### Calculated defect formation energy and gap between filled and empty levels for point defects in crystals that contain sulfur

The table listed the defect formation energy and gap between filled and empty levels of 8 point defects in crystals that contain sulfur, calculated with PBEsol in VASP.

```
crystal      crystal structure                                                                        defect  defect formation energy (eV)  gap between filled and empty levels (eV)
Cd2SeS                     R3m                                            Se-on-S antisite, cell of 28 atoms                         0.104                                      0.61
Ge6TeSe2S3                P3m1                             Te-on-Se antisite (site 1 of 2), cell of 36 atoms                         0.491                                      0.25
Ge3TeSeS                  P3m1                                           Te-on-Se antisite, cell of 24 atoms                         0.455                                      0.22
Ge4Te2SeS                   Pm  Te-on-Se antisite, −1.5% biaxial strain in the (010) plane, cell of 32 atoms                         0.369                                      0.11
La3AgSiS7                 P6_3                                             La interstitial, cell of 25 atoms                         1.101                                      0.00
Cu3TeS3Cl                  R3m                                                  Cu vacancy, cell of 31 atoms                         0.606                                      0.00
MgSc2S4                 spinel                                              H interstitial, cell of 29 atoms                         1.308                                      0.00
Zn3Hg2Se3S2                R3m                           Hg vacancy (next to 3 S and 1 Se), cell of 29 atoms                         1.918                                      0.00
```

The crystals with the larger gap between filled and empty levels generally had the lower defect formation energy. Compared with the Te-on-Se antisite in Ge4Te2SeS, the Te-on-Se antisite in Ge6TeSe2S3 had a larger gap between filled and empty levels, 0.25 eV against 0.11 eV, but a higher defect formation energy, 0.491 eV against 0.369 eV, contrary to the tendency. Taken separately, the 5 crystals that contain selenium averaged 0.24 eV in gap between filled and empty levels, while the others averaged 0.00 eV.

The defects were taken as neutral, and their energies were given for atoms exchanged with the pure elements.